Using PBE in SIESTA, we computed the work function and density of states near the Fermi level of 15 films that contain silicon. The table summarizes these results. The geometries come from an earlier relaxation with LDA.

| crystal | crystal structure | film | work function (eV) | DOS within 0.2 eV of the Fermi level (states/eV per atom) |
|---|---|---|---|---|
| Ti2Ni2SiGe(100) | Pmn2_1 | 5.5 Å | 4.21 | 1.179 |
| Hf10Al2Si3(101) | – | 10 Å, Al at the surface | 3.35 | 0.780 |
| Hf10Ga2Si3(101) | – | 10 Å, Ga at the surface | 3.30 | 0.764 |
| W3Si4Ge2(010) | C2/m | 6.8 Å | 4.21 | 0.689 |
| TiSi(010) | – | 10 Å, Ti at the surface | 3.36 | 0.688 |
| MnCo2Si(110) | Heusler | 7.8 Å | 4.62 | 0.666 |
| PdPtSi2(100) | Pmn2_1 | 3.5 Å | 4.84 | 0.637 |
| Hf2Si(101) | – | 10 Å, Si at the surface | 3.10 | 0.609 |
| Hf10Si3Ge2(101) | – | 10 Å, Ge at the surface | 3.15 | 0.597 |
| YIr2Si2(100) | I4/mmm | 12.0 Å | 4.15 | 0.478 |
| VW3Si3Ge2(100) | – | 12 Å, V at the surface | 3.27 | 0.468 |
| CoSi2(111) | fluorite | 15.3 Å | 4.99 | 0.457 |
| Ni2SiGe(010) | Pmc2_1 | 16.8 Å | 4.17 | 0.416 |
| NbSiC2(10-10) | P6_3mc | 11.0 Å | 3.39 | 0.322 |
| NiPtSi2(110) | P4mm | 4.6 Å | 4.85 | 0.239 |

In this set, the density of states near the Fermi level does not follow the work function in any clear way. The work function reaches its maximum of 4.99 eV for CoSi2(111). Its minimum, 3.10 eV, belongs to Hf2Si(101).